The table lists 8 films that contain sulfur with their minimum direct gap, electron affinity and ionisation energy. Every value comes from my r2SCAN+rVV10 calculations in VASP. The structures themselves come from an earlier relaxation with PBE.

```
crystal,crystal structure,film,minimum direct gap (eV),electron affinity (eV),ionisation energy (eV)
Ti2SO3(100),–,"9 Å, S at the surface",0.35,6.203,6.55
Sn3S2O4(100),–,"7 Å, S at the surface",0.62,5.811,6.42
SnPbSeS(11-20),R3m,8.5 Å,1.36,3.486,4.73
KSbS2(001),C2/c,11.9 Å,1.65,3.318,4.96
Zn4SeS3(010),Cm,9.8 Å,2.63,3.615,6.25
Ca3Se2S(11-20),P-6m2,10.2 Å,2.67,2.326,4.85
Zn4TeSe2S(11-20),P3m1,4.1 Å,3.19,3.028,6.22
MgS(10-10),P6_3mc,7.0 Å,3.36,3.668,6.92
```

Where the electron affinity is larger, the ionisation energy is mostly higher as well. One case that goes against this is SnPbSeS(11-20) and Zn4TeSe2S(11-20): SnPbSeS(11-20) has the larger electron affinity of the two (3.486 eV against 3.028 eV), yet its ionisation energy of 4.73 eV is lower than the 6.22 eV of Zn4TeSe2S(11-20). Of all the crystals here, MgS(10-10) has the highest ionisation energy, 6.92 eV, and SnPbSeS(11-20) the lowest ionisation energy, 4.73 eV.